Crystals of space group P2_1/c that contain nitrogen and their density and volume per atom

Below are density and volume per atom of 11 crystals of space group P2_1/c that contain nitrogen, calculated with HSE06+D3 using VASP 6.6.1.

| crystal | density (g/cm³) | volume per atom (Å³) |
|---|---|---|
| H4CSN2 | 1.33 | 11.9 |
| H4CN2O | 1.40 | 8.9 |
| H7C11N | 1.44 | 9.3 |
| H2C4NO | 1.54 | 10.8 |
| H2C4SN | 1.65 | 12.1 |
| H3C4S3N | 1.72 | 14.2 |
| H2C5S2N2 | 1.73 | 13.5 |
| H4SeCN2 | 1.96 | 13.1 |
| SN | 2.10 | 18.2 |
| H2SeC4N | 2.30 | 12.9 |
| TeH4CN2 | 2.38 | 15.0 |

Density ranges from 1.33 g/cm³ for H4CSN2 up to 2.38 g/cm³ for TeH4CN2. Crystals with a larger volume per atom mostly have a higher density as well. The trend does not hold for H3C4S3N and H2SeC4N. Although the volume per atom of H3C4S3N is larger (14.2 Å³ versus 12.9 Å³), its density is lower (1.72 g/cm³ versus 2.30 g/cm³). H4CSN2 and H7C11N are another exception. H4CSN2 has the larger volume per atom (11.9 Å³ against 9.3 Å³), yet its density is lower, at 1.33 g/cm³ compared with 1.44 g/cm³. The density of a crystal follows from two numbers: the mean atomic mass in u and the volume per atom in Å³. Their ratio, times 1.6605, is the density in g/cm³. Whether each of these crystals can be made is not settled by such calculations, and some of them exist only on paper.